Computed maximum gap near the Fermi level, distance to the site's neighbours and change in volume per atom across magnesium-doped crystals

I run r2SCAN+rVV10 calculations in the unnamed code for 10 magnesium-doped crystals, and the table shows the resulting maximum gap near the Fermi level, distance to the site's neighbours and change in volume per atom.

<table>
<tr><th>crystal</th><th>crystal structure</th><th>defect</th><th>max. gap near the Fermi level (eV)</th><th>mean distance to neighbours (Å)</th><th>change in volume (%)</th></tr>
<tr><td>InAs</td><td>wurtzite</td><td>Mg-doped, cell of 48 atoms</td><td>0.3</td><td>2.5882</td><td>−0.322</td></tr>
<tr><td>GeSb2Te4</td><td>R3m</td><td>Mg-doped, cell of 28 atoms</td><td>0.3</td><td>2.8485</td><td>0.002</td></tr>
<tr><td>InSe</td><td>R3m</td><td>Mg-doped, cell of 28 atoms</td><td>0.4</td><td>2.7445</td><td>−1.978</td></tr>
<tr><td>Sb2Te3</td><td>R-3m</td><td>Mg-doped, cell of 35 atoms</td><td>0.5</td><td>2.9899</td><td>−1.153</td></tr>
<tr><td>PbSe</td><td>rock salt</td><td>Mg-doped, cell of 32 atoms</td><td>0.6</td><td>2.8768</td><td>−1.657</td></tr>
<tr><td>HgSe</td><td>P3_221</td><td>Mg-doped, cell of 24 atoms</td><td>1.0</td><td>2.5761</td><td>−1.194</td></tr>
<tr><td>HfS2</td><td>CdI2 type</td><td>Mg-doped, cell of 27 atoms</td><td>1.4</td><td>2.5817</td><td>−2.161</td></tr>
<tr><td>PbTiO3</td><td>P4mm</td><td>Mg-doped, cell of 40 atoms</td><td>2.2</td><td>2.0259</td><td>1.718</td></tr>
<tr><td>LiH</td><td>rock salt</td><td>Mg-doped, cell of 54 atoms</td><td>3.6</td><td>1.9627</td><td>1.617</td></tr>
<tr><td>YTaO4</td><td>C2/c</td><td>Mg-doped, cell of 24 atoms</td><td>4.5</td><td>2.3341</td><td>−1.960</td></tr>
</table>

The distance to the site's neighbours and the maximum gap near the Fermi level mostly run against each other. A larger distance to the site's neighbours usually comes with a smaller maximum gap near the Fermi level. Mg-doped PbSe and Mg-doped InAs go against this: Mg-doped PbSe has the larger distance to the site's neighbours (2.8768 Å against 2.5882 Å), yet its maximum gap near the Fermi level is larger, 0.6 eV against 0.3 eV. The distance to the site's neighbours is largest for Mg-doped Sb2Te3, at 2.9899 Å, and smallest for Mg-doped LiH, at 1.9627 Å.